### Formation energies of crystals of four elements

This table gives calculated values of the formation energies for 10 crystals of four elements, obtained with PBE in Quantum ESPRESSO. The mean atomic masses are determined by the formulas, not by the calculations.

```
crystal      structure  mean atomic mass (u)  formation energy (eV/atom)
ZnCdFeNi          Pmm2                    73                      0.1670
HgPbTeSe           R3m                   154                     -0.2190
Ga2In4As3P3         Cm                    76                     -0.2571
Zr3HfTi4Si8       Pmm2                    54                     -0.5085
Zr2Nb2WC5         R-3m                    61                     -0.5767
ZnH2SeO5          C2/c                    25                     -0.9605
CaZnPt3O8          R3m                    63                     -1.0631
ScAlBr4Cl2         P-1                    58                     -1.5146
YMg2NbO6            Cc                    33                     -2.8551
SrSc2NbO6          R32                    37                     -2.8854
```

The formation energy is highest for ZnCdFeNi (0.1670 eV/atom) and lowest for SrSc2NbO6 (-2.8854 eV/atom). Crystals with a higher mean atomic mass tend to have a higher formation energy. The tendency does not hold for CaZnPt3O8 and Zr3HfTi4Si8. The mean atomic mass of CaZnPt3O8, 63 u, is higher than that of Zr3HfTi4Si8, 54 u, but its formation energy, -1.0631 eV/atom, is lower than the -0.5085 eV/atom of Zr3HfTi4Si8. Of the crystals in the table, 3 contain niobium. Their mean formation energy is -2.1057 eV/atom, against -0.6223 eV/atom for the remaining crystals.